This table holds the band gap and density of 17 crystals of space group R32, calculated with PBE in the unnamed code.

| crystal | band gap (eV) | density (g/cm³) |
|---|---|---|
| SrGeS3 | 0.00 | 3.5 |
| In5Sn | 0.00 | 6.9 |
| Zr3TeS2 | 0.00 | 6.4 |
| ScGa3O6 | 2.83 | 5.5 |
| LaLuAl2O6 | 4.82 | 7.2 |
| LaTi2BiO6 | 0.00 | 7.2 |
| Sr3YSi8 | 0.00 | 3.5 |
| GaIn3O6 | 1.06 | 6.8 |
| Sr3LaSi8 | 0.00 | 3.7 |
| AlGaO3 | 3.77 | 5.1 |
| Hg5Sn | 0.00 | 11.6 |
| SrGeSe3 | 0.00 | 4.6 |
| Zn5Sn | 0.00 | 6.6 |
| Cd5Sn | 0.00 | 7.8 |
| LaScAl2O6 | 3.76 | 5.3 |
| Sr3EuSi8 | 0.00 | 3.8 |
| PbGeO3 | 1.01 | 8.1 |

I see no clear relation between band gap and density in this table. Replacing one element by the next in its group gives Zn5Sn 6.6 g/cm³, Cd5Sn 7.8 g/cm³, Hg5Sn 11.6 g/cm³, so the density rises at each step. The 5 crystals that contain strontium have a mean density of 3.8 g/cm³, the others one of 7.0 g/cm³.